The table covers 16 crystals that contain oxygen. Their Fermi velocity and mean nearest-neighbour distance were obtained from calculations with PBE in VASP 6.6.1. No calculation is involved in the mean atomic mass. It is fixed by the formula.

```
crystal,structure,mean Fermi velocity (×10⁵ m/s),mean atomic mass (u),mean nearest-neighbour distance (Å)
In2CO,P4/mmm,7.85,64.41,2.331
ZrHfCO,P4/mmm,7.45,74.43,2.301
CaCuSO,Pmmm,5.84,37.92,2.261
LiTiO2,P4/mmm,5.28,21.70,1.989
SrCuSO,Pmmm,5.11,49.81,2.346
MgCuSO,Pmmm,4.81,33.98,2.159
MoSeO2,P4/mmm,4.70,51.73,2.058
HgPtO2,R-3m,3.49,106.92,2.025
TlAuO2,R-3m,3.21,108.34,2.409
CoPtSeO,R3m,3.15,87.25,2.075
CaPdSO,Pmmm,2.86,48.64,2.303
ZrTi2O,Cmmm,2.86,50.74,2.245
SrNiSO,Pmmm,2.81,48.59,2.257
SrGeCO,P3m1,1.98,47.06,2.131
CdCuO2,R3m,1.81,51.99,2.039
HgBiO2,P4mm,1.37,110.39,2.296
```

In2CO has the highest Fermi velocity in the table (7.85 ×10⁵ m/s), and HgBiO2 has the lowest Fermi velocity (1.37 ×10⁵ m/s). In this set, knowing the Fermi velocity gives no useful indication of the mean atomic mass.